Below are 9 crystals that contain sodium. Their Poisson's ratio, longitudinal speed of sound and transverse speed of sound come from calculations with MACE-MPA-0 in MACE. Unlike the other columns, the mean atomic mass is not calculated. It is taken from the formula.

| crystal | Poisson's ratio | longitudinal speed of sound (km/s) | transverse speed of sound (km/s) | mean atomic mass (u) |
|---|---|---|---|---|
| NaSrSn2O6 (Cmmm) | 0.26 | 5.8 | 3.3 | 44.40 |
| Na2TaNbO6 (R-3) | 0.33 | 6.0 | 3.1 | 41.58 |
| NaLaRu2O6 (Amm2) | 0.32 | 5.8 | 3.0 | 46.00 |
| NaLiCu2O4 (P-1) | 0.28 | 5.3 | 3.0 | 27.63 |
| NaSbS2 (R-3m) | 0.26 | 4.4 | 2.5 | 52.22 |
| Na2LaLuS4 (C2/m) | 0.25 | 4.0 | 2.3 | 61.01 |
| NaGaSi (P4/nmm) | 0.26 | 4.1 | 2.3 | 40.27 |
| Na5Au3O4 (I4/mmm) | 0.26 | 3.8 | 2.2 | 64.15 |
| NaCu3SO (R3m) | 0.45 | 3.7 | 1.1 | 43.61 |

There is a trend in the table. Crystals with a higher transverse speed of sound tend to have a higher longitudinal speed of sound. NaSrSn2O6 and Na2TaNbO6 go against this trend. The transverse speed of sound of NaSrSn2O6 is higher (3.3 km/s against 3.1 km/s). But its longitudinal speed of sound is lower (5.8 km/s against 6.0 km/s).

Na2TaNbO6 has the highest longitudinal speed of sound in the table, at 6.0 km/s. NaCu3SO has the lowest longitudinal speed of sound, at 3.7 km/s. The 3 crystals that contain sulfur have a mean longitudinal speed of sound of 4.0 km/s. For the rest, the mean is 5.1 km/s.